# Calculated maximum atomic spin moment, density of states near the Fermi level and degree of spin polarisation near the Fermi level for crystals of four elements

For 17 crystals of four elements I calculated the maximum atomic spin moment, density of states near the Fermi level and degree of spin polarisation near the Fermi level with r2SCAN, using the unnamed plane-wave code. The results are in the table. I did not relax the structures with the method used for these numbers. They were relaxed with PBEsol first.

| crystal | structure | max. spin moment of an atom (μB) | DOS within 0.2 eV of the Fermi level (states/eV per atom) | degree of spin polarisation (%) |
|---|---|---|---|---|
| LaSmPt2Rh2 | Imm2 | 5.554 | 0.935 | 50.04 |
| MnFeCo4Ni2 | P3m1 | 3.074 | 0.659 | 53.05 |
| CsCuBrCl2 | Cmcm | 0.564 | 0.595 | 99.51 |
| MnFe2NiB2 | Fmm2 | 2.577 | 0.550 | 10.68 |
| ScFeBC | P4mm | 1.855 | 0.439 | 40.39 |
| YMn2GeC | Cmcm | 1.716 | 0.413 | 20.05 |
| TiCrCN | R3m | 2.051 | 0.399 | 48.60 |
| Ti2Cr2MoN5 | R3m | 2.393 | 0.384 | 4.03 |
| ZrTi3CrN5 | I4mm | 2.280 | 0.352 | 7.16 |
| ScMnBC | P4mm | 2.216 | 0.351 | 9.17 |
| Sc2AlFeO6 | Fm-3m | 0.896 | 0.337 | 98.78 |
| Mn3Ni2PtSb3 | P3m1 | 3.894 | 0.271 | 55.72 |
| Mn3Cu2PtSb3 | P3m1 | 4.158 | 0.271 | 14.32 |
| Ti3CrCN3 | Cm | 1.965 | 0.263 | 47.19 |
| SrCdRuO4 | I4mm | 1.031 | 0.222 | 35.31 |
| VTl2CS | P-6m2 | 1.046 | 0.167 | 43.08 |
| Y2MnCrO6 | P-6m2 | 3.188 | 0.130 | 100.00 |

The density of states near the Fermi level and the maximum atomic spin moment do not appear to be related in any clear way here. Mean density of states near the Fermi level: 0.230 states/eV per atom for the 3 crystals that contain oxygen, 0.432 states/eV per atom for the others. LaSmPt2Rh2 has the highest density of states near the Fermi level in the table, 0.935 states/eV per atom, and Y2MnCrO6 has the lowest density of states near the Fermi level, 0.130 states/eV per atom.